**Calculated band gap, effective hole mass and volume per atom of crystals that contain zinc**

The table lists band gap, effective hole mass and volume per atom for 6 crystals that contain zinc, calculated with LDA+U in Quantum ESPRESSO 7.5.

```
crystal,structure,band gap (eV),hole mass (mₑ),volume per atom (Å³)
MgZnAl4O8,F-43m,4.82,2.145,9.249
Zn2SiO4,spinel,3.10,1.064,9.374
MgZn3S4,P3m1,2.34,0.467,19.451
MgZnSe2,P6_3mc,1.65,0.335,23.470
MgZn3Se4,P3m1,1.46,0.292,22.553
MgZnTe2,P6_3mc,1.34,0.287,29.669
```

Across the table, the effective hole mass ranges from 0.287 mₑ for MgZnTe2 to 2.145 mₑ for MgZnAl4O8. Every entry holds the same rank in band gap as in effective hole mass.